Results for Debye temperature, density, longitudinal speed of sound and shear modulus of crystals of three elements

In the table that follows, 10 crystals of three elements are listed together with their Debye temperature, density, longitudinal speed of sound and shear modulus, as calculated with MACE-MPA-0 in MACE.

```
crystal,structure,elastic Debye temperature (K),density (g/cm³),longitudinal speed of sound (km/s),shear modulus (GPa)
TiCo4Ge,P-6m2,358.1,8.3,5.65,48.9
Hf3NbO8,P2/m,466.6,8.3,6.29,88.0
Hf2GeN4,P2_1/m,318.7,7.8,4.42,43.1
BaEu3O4,Pm-3m,328.4,7.5,4.40,51.6
LaCeZn17,R3m,327.9,7.3,4.42,46.8
Ni5CuSe6,R-3,221.8,7.2,4.25,19.8
Ti2NbN3,Cmmm,700.7,6.4,8.33,131.9
La4As3N,Pm-3m,300.0,6.0,4.62,45.3
YGaN2,Cm,355.2,5.2,5.37,35.6
Al3CoNi,Imm2,463.9,5.0,6.27,54.2
```

As a rule, though not without exceptions, the crystals with the higher longitudinal speeds of sound are also those with the higher Debye temperatures. Comparison of La4As3N with BaEu3O4 shows a departure from this pattern. The longitudinal speed of sound of La4As3N is higher (4.62 km/s compared with 4.40 km/s), whereas its Debye temperature is lower (300.0 K compared with 328.4 K).